### Chlorine-doped crystals that contain sulfur: calculated maximum gap near the Fermi level, change in volume per atom and distance to the site's neighbours

I ran GFN1-xTB calculations in tblite for 10 chlorine-doped crystals that contain sulfur, and the table gives the maximum gap near the Fermi level, change in volume per atom and distance to the site's neighbours that came out of them.

```
crystal    crystal structure                                                                defect  max. gap near the Fermi level (eV)  change in volume (%)  mean distance to neighbours (Å)
W2Mo2SeS7                 Cm                                            Cl-doped, cell of 24 atoms                                0.33                  1.31                            2.729
Mo2Se3S               Pmn2_1                                            Cl-doped, cell of 24 atoms                                0.36                  1.68                            2.804
W4SeS7                    Cm                                            Cl-doped, cell of 24 atoms                                0.40                  0.90                            2.600
W2SeS3                 P-6m2                                            Cl-doped, cell of 36 atoms                                0.58                  0.44                            2.644
ZrSeS                   Imma                                            Cl-doped, cell of 24 atoms                                0.65                  0.78                            2.830
WMoSe2S2                P3m1  Cl-doped, +1.5% biaxial strain in the (0001) plane, cell of 24 atoms                                1.01                 -0.04                            2.531
WMoSeS3                 P3m1                                            Cl-doped, cell of 36 atoms                                1.08                  0.76                            2.635
WSeS                     R3m                                            Cl-doped, cell of 36 atoms                                1.14                  0.11                            2.577
W3Se2S4                 P3m1                                            Cl-doped, cell of 36 atoms                                1.20                  0.69                            2.596
WS2                      R3m                                            Cl-doped, cell of 48 atoms                                1.49                  0.16                            2.589
```

Crystals with a larger distance to the site's neighbours mostly have a larger change in volume per atom as well. Cl-doped W2SeS3 and Cl-doped W4SeS7 go against this: with 2.644 Å against 2.600 Å, Cl-doped W2SeS3 has the larger distance to the site's neighbours, while its change in volume per atom (0.44 %) is smaller than that of Cl-doped W4SeS7 (0.90 %).